**Elastic constant C12 and maximum zone-centre phonon frequency without LO shift across crystals that contain tungsten**

For 17 crystals that contain tungsten, the table gives the elastic constant C12 and maximum zone-centre phonon frequency without LO shift as calculated with PBEsol in Quantum ESPRESSO 7.5.

| crystal | structure | C12 (GPa) | max. phonon at Γ, no LO shift (cm⁻¹) |
|---|---|---|---|
| WN | wurtzite | 255.8 | 737.91 |
| WSi | CsCl type | 227.8 | 284.92 |
| VWN2 | P-6m2 | 187.5 | 637.23 |
| WMo3 | P4/mmm | 185.0 | 252.06 |
| HfW2 | cubic Laves | 180.2 | 276.55 |
| NbWMo2 | Heusler | 162.6 | 251.00 |
| V2RuW | Heusler | 162.5 | 268.81 |
| IrWGe2 | Heusler | 156.8 | 211.16 |
| TaW7 | Pm-3 | 156.2 | 246.44 |
| WSiGe | I4mm | 135.6 | 370.80 |
| Zr2WSi2 | P4/mbm | 119.2 | 450.88 |
| WSi2 | P6_222 | 86.7 | 420.38 |
| Ag2WO4 | spinel | 84.9 | 882.01 |
| Al5W | P6_322 | 70.3 | 410.82 |
| Ba2MgWS6 | Fm-3m | 50.9 | 450.54 |
| Ba2MgWSe6 | Fm-3m | 46.6 | 275.14 |
| WSe3 | ReO3 type | 31.7 | 247.91 |

The maximum zone-centre phonon frequency without LO shift ranges from 211.16 cm⁻¹ for IrWGe2 to 882.01 cm⁻¹ for Ag2WO4. Knowing the maximum zone-centre phonon frequency without LO shift of a crystal here says little about its elastic constant C12. HfW2 and Ba2MgWSe6 have nearly the same maximum zone-centre phonon frequency without LO shift (276.55 cm⁻¹ and 275.14 cm⁻¹), but their elastic constant C12 differs clearly (180.2 GPa against 46.6 GPa).